# Volume per atom and density for a set of crystals that contain hafnium

Calculations with PBEsol in GPAW gave the volume per atom and density of 16 crystals that contain hafnium, which are listed in the table. Mean atomic masses were taken from the formulas, not from the calculations.

| crystal | structure | volume per atom (Å³) | mean atomic mass (u) | density (g/cm³) |
|---|---|---|---|---|
| Sc2HfGeO7 | Cm | 13.46 | 41.18 | 5.1 |
| HfTiGe2O8 | P-1 | 10.45 | 41.63 | 6.6 |
| HfSi5Ge3C3 | Pm | 15.25 | 47.74 | 5.2 |
| Zr2HfMoSi4 | Pmmm | 16.48 | 71.15 | 7.2 |
| HfIn3N4 | Pm-3m | 12.60 | 72.37 | 9.5 |
| Hf2SnPbO6 | P4/mmm | 13.97 | 77.89 | 9.3 |
| Hf3TiB4 | Cmmm | 13.23 | 78.32 | 9.8 |
| HfTiSiGe | Pm | 16.30 | 81.77 | 8.3 |
| Hf3TiAlSi3 | Pm | 16.77 | 86.82 | 8.6 |
| Hf2SiGeS2 | P-4m2 | 16.60 | 86.97 | 8.7 |
| ZrHfAlFe | F-43m | 16.41 | 88.14 | 8.9 |
| HfVSe4 | Cmmm | 22.92 | 90.89 | 6.6 |
| Hf3TaC4 | Pm-3m | 11.92 | 95.56 | 13.3 |
| Ba2Hf2P3Br3 | P-6m2 | 26.35 | 96.43 | 6.1 |
| Cs2HfCdBr6 | P-3m1 | 33.20 | 103.61 | 5.2 |
| Hf2Au | I4/mmm | 19.91 | 184.65 | 15.4 |

Cs2HfCdBr6 came out with the largest volume per atom (33.20 Å³), while HfTiGe2O8 had the smallest (10.45 Å³). A higher mean atomic mass tended to go with a larger volume per atom in this table. Not every pair followed it. Hf3TaC4 had a higher mean atomic mass than Zr2HfMoSi4 (95.56 u against 71.15 u), but a volume per atom of 11.92 Å³, which was smaller than the 16.48 Å³ of Zr2HfMoSi4. The 3 crystals that contain oxygen averaged 12.63 Å³ in volume per atom, while all other crystals averaged 18.30 Å³. A close match in mean atomic mass (95.56 u for Hf3TaC4, 96.43 u for Ba2Hf2P3Br3) did not carry over to the volume per atom, which was 11.92 Å³ and 26.35 Å³ respectively.